We worked through 15 lead-doped crystals in UPET, computing the distance to the site's neighbours, change in volume per atom and substitution energy of each with PET-OMAD-S, and the results went into the table below.

| crystal | crystal structure | defect | mean distance to neighbours (Å) | change in volume (%) | substitution energy (eV) |
|---|---|---|---|---|---|
| Mg3Sc | Cu3Au type | Pb-doped, cell of 32 atoms | 3.170 | −0.24 | −0.998 |
| Hf2GaSb3 | P-4m2 | Pb-doped, cell of 24 atoms | 2.961 | 2.72 | 1.325 |
| InAlSb2 | R3m | Pb-doped, cell of 28 atoms | 2.942 | 2.05 | 0.760 |
| In3Sb2P | P3m1 | Pb-doped, cell of 24 atoms | 2.883 | 1.11 | 0.722 |
| Zr5Ga3O | P6_3/mcm | Pb-doped, cell of 36 atoms | 2.846 | 1.39 | 2.178 |
| NbWMo | P3m1 | Pb-doped, cell of 27 atoms | 2.837 | 1.16 | 2.470 |
| GaInAu | half-Heusler | Pb-doped, cell of 24 atoms | 2.832 | 1.49 | 0.561 |
| In3Pd2 | P-3m1 | Pb-doped, cell of 30 atoms | 2.803 | 0.95 | 0.898 |
| Al3CoNiRu | P3m1 | Pb-doped, cell of 36 atoms | 2.757 | 2.57 | 3.502 |
| PdSbS | P2_13 | Pb-doped, cell of 24 atoms | 2.699 | 0.30 | 0.025 |
| NaLiTa2O6 | R3 | Pb-doped, cell of 40 atoms | 2.543 | 2.71 | 2.698 |
| NaPd3O4 | Pm-3n | Pb-doped, cell of 32 atoms | 2.417 | 3.08 | 1.115 |
| Ti2O3 | R-3c | Pb-doped, cell of 40 atoms | 2.407 | 3.11 | 5.404 |
| ScInN2 | P4/mmm | Pb-doped, cell of 32 atoms | 2.372 | 1.91 | 6.236 |
| Hf2Ta2NbC5 | R3m | Pb-doped, cell of 30 atoms | 2.357 | 2.55 | 7.553 |

Of all the crystals, Pb-doped Hf2Ta2NbC5 had the highest substitution energy, 7.553 eV, and Pb-doped Mg3Sc had the lowest substitution energy, −0.998 eV. When we lined up substitution energy against distance to the site's neighbours, the crystals with a higher substitution energy mostly had a smaller distance to the site's neighbours, though not in every case. Pb-doped Hf2GaSb3 and Pb-doped PdSbS were among the cases that broke the trend. With 1.325 eV, Pb-doped Hf2GaSb3 had a substitution energy that was higher than the 0.025 eV of Pb-doped PdSbS, and still its distance to the site's neighbours of 2.961 Å was larger than the 2.699 Å of Pb-doped PdSbS. Averaged over the 4 crystals that contain antimony, the substitution energy came to 0.708 eV, and over the rest to 2.874 eV.